Point defects in crystals that contain silicon: change in volume per atom and distance to the site's neighbours

Listed below are 12 point defects in crystals that contain silicon with their change in volume per atom and distance to the site's neighbours. The values were calculated in VASP at the r2SCAN level.

```
crystal     crystal structure                      defect  change in volume (%)  mean distance to neighbours (Å)
Si7Ge                      Pm                     14.3% P                -1.969                            2.339
Zr2TiPtSi4                 Pm                    12.5% Nb                -0.537                            3.018
Si                       Ia-3                    3.12% As                 0.038                            2.443
Si5Ge2SnC2                R3m                     16.7% B                 0.298                            2.149
Si2GeSn                   R3m  Al-doped, cell of 28 atoms                 0.542                            2.554
Si5SnN8                    Pm                     12.5% O                 0.736                            1.684
Si2Sn                      Pm  Bi-doped, cell of 24 atoms                 0.907                            2.755
HfNi2Si2               I4/mmm                      25% Cu                 1.133                            2.295
MoSi                    P2_13                    12.5% Ga                 1.160                            2.814
TaSiAs                 P4/nmm                      25% Zr                 2.791                            2.741
SiO2                   rutile                     12.5% H                 3.454                            1.927
CoSi2                fluorite                    12.5% Cd                 6.862                            2.490
```

No crystal in the table had a change in volume per atom above that of CoSi2 with 12.5% Cd, which was 6.862 %, or below that of Si7Ge with 14.3% P, which was -1.969 %. Sorting the crystals by change in volume per atom did not bring the distances to the site's neighbours into any clear order. Splitting the table into the 3 crystals that contain germanium and the rest gave mean changes in volume per atom of -0.376 % and 1.838 %.